The band gap and ionisation energy of films that contain zinc compared

For this exercise we take 13 films that contain zinc and tabulate their band gap and ionisation energy, values that were calculated with LDA using CP2K 2026.2. Before these calculations, the structures were relaxed with PBEsol, a different method.

```
crystal             crystal structure                    film  band gap (eV)  ionisation energy (eV)
Zn2GaPN4(100)                     I-4                   8.9 Å           0.72                    6.52
Zn4SeS3(010)                       Cm                   5.8 Å           2.59                    6.18
MgZn3O4(11-20)                    R3m                   6.5 Å           1.66                    6.13
ZnCdO2(11-20)                    P3m1                  10.1 Å           0.63                    6.12
ZnS(110)                  zinc blende                  17.0 Å           2.15                    6.05
ZnGeN2(11-20)                     R3m                   8.0 Å           0.39                    5.82
Zn4CdSe5(11-20)                   R3m                   6.1 Å           1.77                    5.74
Zn3Hg2TeS4(11-20)                   –  8 Å, Te at the surface           1.52                    5.59
Zn2SeS(10-10)                  P6_3mc                  10.1 Å           1.54                    5.59
Zn3CdHgSe5(100)                  Imm2                   4.1 Å           1.77                    5.54
Zn2Hg3Te4Se(11-20)                R3m                   4.4 Å           1.83                    5.39
MnZnSe2(11-20)                   P3m1                   4.0 Å           0.97                    5.27
Mg2ZnO3(001)                   I4/mmm                  19.0 Å           2.04                    4.60
```

No clear connection between the ionisation energy and the band gap can be read from these values. The ionisation energy is highest for Zn2GaPN4(100), at 6.52 eV, and lowest for Mg2ZnO3(001), at 4.60 eV. A similar ionisation energy does not guarantee a similar band gap. For Zn4SeS3(010) and MgZn3O4(11-20) the ionisation energy is 6.18 eV and 6.13 eV, but the band gap is 2.59 eV and 1.66 eV.